Using the unnamed code, we computed the work function, surface energy and mean nearest-neighbour distance of 16 films with (100) faces at the PBEsol level. The results are listed in the table.

\begin{tabular}{lrrrrr}
\hline
crystal & crystal structure & film & work function (eV) & surface energy (J/m²) & mean nearest-neighbour distance (Å) \\
\hline
FeCoB2(100) & I-4m2 & 7.3 Å & 5.063 & 3.6 & 1.9211 \\
TiW(100) & Cmmm & 6.3 Å & 3.883 & 3.0 & 2.6193 \\
CoNiCu(100) & I4mm & 6.2 Å & 4.576 & 2.5 & 2.3791 \\
W2MoSi6(100) & C2/m & 3.9 Å & 4.764 & 2.5 & 2.4401 \\
Co4Pd3(100) & C2/m & 15.6 Å & 4.774 & 2.3 & 2.4622 \\
ZrHfCu(100) & I4mm & 4.7 Å & 3.615 & 2.1 & 2.7346 \\
MgZn4O5(100) & C2/m & 4.3 Å & 5.065 & 2.0 & 1.8746 \\
CoNi2Si6(100) & Immm & 7.6 Å & 4.973 & 1.6 & 2.3027 \\
MgMnGe(100) & P4/nmm & 3.8 Å & 4.117 & 1.5 & 2.4988 \\
ThCo2Sn2(100) & P4/nmm & 8.8 Å & 4.216 & 1.2 & 2.4920 \\
LaMnAs(100) & P4/nmm & 6.0 Å & 2.708 & 1.1 & 2.5413 \\
ThBi2(100) & P4/nmm & 6.8 Å & 3.933 & 1.0 & 3.1965 \\
LiSc(100) & P4/nmm & 8.0 Å & 3.014 & 0.9 & 3.0373 \\
VO2(100) & P4\_2/mnm & 6.8 Å & 5.668 & 0.8 & 1.8224 \\
Ge2SnPb2C(100) & I-4m2 & 8.3 Å & 4.407 & 0.6 & 2.4808 \\
Sr2As(100) & I4/mmm & 11.9 Å & 2.500 & 0.5 & 3.1583 \\
\hline
\end{tabular}

Among the crystals considered, VO2(100) has the largest work function (5.668 eV), whereas Sr2As(100) has the smallest work function (2.500 eV). A larger work function is, for most of the crystals, accompanied by a smaller mean nearest-neighbour distance. For ThBi2(100) and LaMnAs(100) the trend is reversed: ThBi2(100) has the larger work function of the two (3.933 eV against 2.708 eV), while its mean nearest-neighbour distance is larger (3.1965 Å against 2.5413 Å). Co4Pd3(100) and CoNiCu(100) provide another counterexample, since Co4Pd3(100) combines the larger work function of the two (4.774 eV vs. 4.576 eV) with a mean nearest-neighbour distance that is larger than that of CoNiCu(100) (2.4622 Å vs. 2.3791 Å). TiW(100) and ThBi2(100) have nearly the same work function (3.883 eV and 3.933 eV) but clearly different values of the mean nearest-neighbour distance (2.6193 Å and 3.1965 Å).